Table of formation energy and elastic constant C44 for crystals of space group P6/mmm

The formation energy and elastic constant C44 in this table come from PBEsol calculations in VASP 6.6.1 and cover 12 crystals of space group P6/mmm.

```
crystal,formation energy (eV/atom),C44 (GPa)
NiPd,0.38,38.2
RhPb,-0.08,52.0
FeB2,-0.12,145.6
LaCu5,-0.13,33.8
Mg3TiB8,-0.33,109.9
ThAl2,-0.43,82.5
HfTa3B8,-0.81,246.6
MgTi3B8,-0.84,219.2
ScHf3B8,-1.06,266.4
ZrB2,-1.08,266.2
HfB2,-1.09,280.0
TiB2,-1.13,275.2
```

As a rule, the higher the elastic constant C44, the lower the formation energy, although the trend is not strict. RhPb does not fit the trend. Compared with LaCu5, its elastic constant C44 is higher (52.0 GPa against 33.8 GPa), while its formation energy is higher (-0.08 eV/atom against -0.13 eV/atom).